Crystals that contain aluminium: effective electron masses

Calculated with PBEsol in VASP: effective electron masses of 10 crystals that contain aluminium. No calculation went into the mean atomic mass. It is taken from the formula.

| crystal | electron mass (mₑ) | mean atomic mass (u) |
|---|---|---|
| CaAlPbBiO6 (F-43m) | 0.211 | 57.9 |
| AlAs (zinc blende) | 0.318 | 51.0 |
| AlIn4P5 (I-4m2) | 0.085 | 64.1 |
| Sc2AlInN4 (Imma) | 0.379 | 36.0 |
| Sc4Al3N7 (R-3m) | 0.322 | 25.6 |
| ScAlGa2O6 (Cm) | 0.356 | 30.7 |
| Al2GaInSb4 (Cm) | 0.035 | 90.7 |
| AlGa7C2O8 (P1) | 0.288 | 37.1 |
| AlGaB2N4 (R3m) | 0.407 | 21.8 |
| NaLiAl2Si4O12 (C2) | 0.441 | 19.4 |

Mostly, the mean atomic mass is lower in crystals whose effective electron mass is larger. Sc2AlInN4 and Sc4Al3N7 go against this. Sc2AlInN4 has the larger effective electron mass (0.379 mₑ against 0.322 mₑ), yet its mean atomic mass is higher: 36.0 u against 25.6 u. Averaged over the 3 crystals that contain indium, the effective electron mass comes to 0.166 mₑ. Over the others it comes to 0.335 mₑ.